Let's start with the table. It holds the Debye temperature, formation energy and shear modulus of 13 crystals of space group R3, all computed with SevenNet-0 in SevenNet 0.13.0.

```
crystal	elastic Debye temperature (K)	formation energy (eV/atom)	shear modulus (GPa)
Pd4Se5S3	128	-0.2455	7
KNaSb2O6	328	-1.6725	27
MgZn3Cd2O6	335	-1.4966	31
LiZr2BiO6	374	-2.5999	44
CaCdSn2O6	393	-1.8982	47
YGa3O6	479	-2.2400	60
Li2TaBiO6	425	-1.9701	61
Y2AlInO6	478	-2.8897	62
ScAl2RuO6	587	-2.5245	71
Mg2TiGeO6	642	-2.5233	75
Na3Ta2AgSb2O12	488	-1.9809	76
ScTiAl2O6	691	-3.0640	81
Al3InO6	684	-2.6247	96
```

The shear modulus spans from 7 GPa for Pd4Se5S3 up to 96 GPa for Al3InO6. Roughly speaking, the crystals that have the higher shear modulus are also the ones with the higher Debye temperature, though there are exceptions. Li2TaBiO6 and YGa3O6 go against the trend. Li2TaBiO6 has the higher shear modulus of the two (61 GPa versus 60 GPa), but its Debye temperature of 425 K is lower than the 479 K we get for YGa3O6.